The table below lists band gap and density for 7 crystals of space group P-43m that contain antimony, calculated with PBE in VASP.

```
crystal	band gap (eV)	density (g/cm³)
B4SbAs3	1.022	5.38
B4Sb3As	0.818	5.82
Al3GaSb4	0.396	4.38
Ga4BiSb3	0.000	5.74
Cd4Ag3AuSb4	0.000	8.10
In4Sb3N	0.000	5.75
B3SbN4	0.000	5.11
```

A plot of the density against the band gap for these crystals would show no clear trend.